### Elastic constant C44, elastic constant C33 and bulk modulus for a set of crystals that contain arsenic

The table below lists the elastic constant C44, elastic constant C33 and bulk modulus of 20 crystals that contain arsenic, as calculated with MACE-MPA-0 in MACE.

```json
[
  {"crystal": "TaAs2 (I4/mmm)", "C44 (GPa)": 88.4, "C33 (GPa)": 171.9, "bulk modulus (GPa)": 155.0},
  {"crystal": "Zr2Fe2AsI (R3m)", "C44 (GPa)": 63.7, "C33 (GPa)": 218.8, "bulk modulus (GPa)": 139.0},
  {"crystal": "WAs2 (P6_3/mmc)", "C44 (GPa)": 12.4, "C33 (GPa)": 300.4, "bulk modulus (GPa)": 118.4},
  {"crystal": "LiZnFe2As2 (P4mm)", "C44 (GPa)": 27.8, "C33 (GPa)": 155.5, "bulk modulus (GPa)": 91.0},
  {"crystal": "AlAs (wurtzite)", "C44 (GPa)": 29.1, "C33 (GPa)": 161.3, "bulk modulus (GPa)": 85.6},
  {"crystal": "Al5BAs6 (P3m1)", "C44 (GPa)": 26.6, "C33 (GPa)": 159.6, "bulk modulus (GPa)": 79.1},
  {"crystal": "Al3In3As4N2 (P3m1)", "C44 (GPa)": 24.2, "C33 (GPa)": 136.6, "bulk modulus (GPa)": 72.7},
  {"crystal": "Al6GaBiAs6 (R3m)", "C44 (GPa)": 25.4, "C33 (GPa)": 125.1, "bulk modulus (GPa)": 71.0},
  {"crystal": "AlSbAsN (P3m1)", "C44 (GPa)": 16.6, "C33 (GPa)": 108.9, "bulk modulus (GPa)": 70.4},
  {"crystal": "Y2Be3As4 (P-6m2)", "C44 (GPa)": 25.4, "C33 (GPa)": 110.1, "bulk modulus (GPa)": 60.9},
  {"crystal": "GaIn2As2P (I-4m2)", "C44 (GPa)": 38.4, "C33 (GPa)": 78.6, "bulk modulus (GPa)": 60.0},
  {"crystal": "KZn4AsO3 (P-6m2)", "C44 (GPa)": 14.9, "C33 (GPa)": 80.6, "bulk modulus (GPa)": 59.9},
  {"crystal": "ZrZn4Sb2As2 (P4/mmm)", "C44 (GPa)": 16.9, "C33 (GPa)": 113.4, "bulk modulus (GPa)": 59.8},
  {"crystal": "SrVNiAs2 (I-4m2)", "C44 (GPa)": 23.6, "C33 (GPa)": 75.5, "bulk modulus (GPa)": 59.8},
  {"crystal": "BaCoPdAs2 (I-4m2)", "C44 (GPa)": 27.5, "C33 (GPa)": 60.2, "bulk modulus (GPa)": 54.4},
  {"crystal": "MgSnAs2 (I-42d)", "C44 (GPa)": 22.3, "C33 (GPa)": 62.9, "bulk modulus (GPa)": 53.1},
  {"crystal": "Al4Bi2SbAs (P-4m2)", "C44 (GPa)": 26.1, "C33 (GPa)": 73.8, "bulk modulus (GPa)": 50.6},
  {"crystal": "SrMgCuAs2 (P3m1)", "C44 (GPa)": 28.6, "C33 (GPa)": 86.0, "bulk modulus (GPa)": 49.0},
  {"crystal": "LiAsO3 (R-3c)", "C44 (GPa)": 12.3, "C33 (GPa)": 41.1, "bulk modulus (GPa)": 32.1},
  {"crystal": "Al4AsP3O16 (I-4)", "C44 (GPa)": 17.0, "C33 (GPa)": 59.2, "bulk modulus (GPa)": 23.4}
]
```

Among these crystals, TaAs2 has the highest bulk modulus and Al4AsP3O16 the lowest. On the whole, crystals with a higher bulk modulus also have a higher elastic constant C33. Consider, as a counterexample, SrVNiAs2 and SrMgCuAs2. The bulk modulus is 59.8 GPa for SrVNiAs2 and 49.0 GPa for SrMgCuAs2, whereas the elastic constant C33 is 75.5 GPa and 86.0 GPa, so the elastic constant C33 of SrVNiAs2 is lower despite its higher bulk modulus. Consider, too, GaIn2As2P and ZrZn4Sb2As2. Here GaIn2As2P has the higher bulk modulus, 60.0 GPa against 59.8 GPa, while its elastic constant C33 of 78.6 GPa is lower than that of ZrZn4Sb2As2 (113.4 GPa). If we separate the 3 crystals that contain oxygen from the rest, we find a mean bulk modulus of 38.5 GPa for them and of 78.2 GPa for the others.